Below are volume per atom, band gap and effective electron mass of 9 crystals of three elements. All values come from PBEsol calculations in VASP 6.6.1.

| crystal | structure | volume per atom (Å³) | band gap (eV) | electron mass (mₑ) |
|---|---|---|---|---|
| WSn2O5 | C2/m | 16.46 | 2.02 | 0.82 |
| SrHfO3 | P6_3/mmc | 14.28 | 3.66 | 0.57 |
| TiGeO4 | P312 | 21.40 | 3.95 | 1.82 |
| Sc5GaN6 | Amm2 | 12.84 | 0.66 | 0.47 |
| AlInP2 | F-43m | 22.81 | 1.18 | 0.27 |
| ZrPbN2 | P4/nmm | 16.08 | 0.61 | 0.20 |
| Ge2SeS3 | C2 | 24.29 | 1.97 | 0.68 |
| ZrTi3O8 | Immm | 10.94 | 1.97 | 0.96 |
| TiSnO3 | Amm2 | 12.41 | 1.18 | 0.96 |

TiGeO4 has the largest band gap in the table, 3.95 eV. The smallest band gap, 0.61 eV, belongs to ZrPbN2. Where the effective electron mass is larger, the band gap is mostly larger as well. TiSnO3 departs from this. Its effective electron mass is larger than that of SrHfO3 (0.96 mₑ against 0.57 mₑ), yet its band gap is smaller (1.18 eV against 3.66 eV). Of the crystals listed, 5 contain oxygen. Their mean band gap is 2.56 eV, compared with 1.10 eV for the others.